For 7 films that contain silicon, the ionisation energy, mean nearest-neighbour distance and electron affinity were calculated with PBEsol using SIESTA, and the values are given below.

```
crystal,crystal structure,film,ionisation energy (eV),mean nearest-neighbour distance (Å),electron affinity (eV)
Sr2Si(010),Pnma,7.7 Å,2.2,3.052,2.1
Si4SO7(110),–,"12 Å, S at the surface",6.9,1.661,3.8
Zn2Si2BiAsP2(11-20),–,"8 Å, Bi at the surface",4.0,2.370,4.0
CaMgAl4Si4(11-20),–,"8 Å, Mg at the surface",4.2,2.573,4.1
SiO2(100),rutile,4.2 Å,8.8,1.708,4.4
Zn2Si2SbAsP2(11-20),–,"8 Å, Sb at the surface",4.7,2.346,4.6
TiSiO4(100),Cmmm,12.6 Å,7.6,1.786,6.4
```

For SiO2(100) an ionisation energy of 8.8 eV was obtained, the highest in the set, and for Sr2Si(010) one of 2.2 eV, the lowest. Where the mean nearest-neighbour distance is larger, the ionisation energy is mostly lower. Against the trend, a larger mean nearest-neighbour distance is found for CaMgAl4Si4(11-20) than for Zn2Si2BiAsP2(11-20) (2.573 Å and 2.370 Å), whereas the ionisation energy of CaMgAl4Si4(11-20) is higher: 4.2 eV, compared with 4.0 eV. For the 3 entries that contain oxygen, the mean ionisation energy comes to 7.8 eV. The other entries give a mean of 3.8 eV.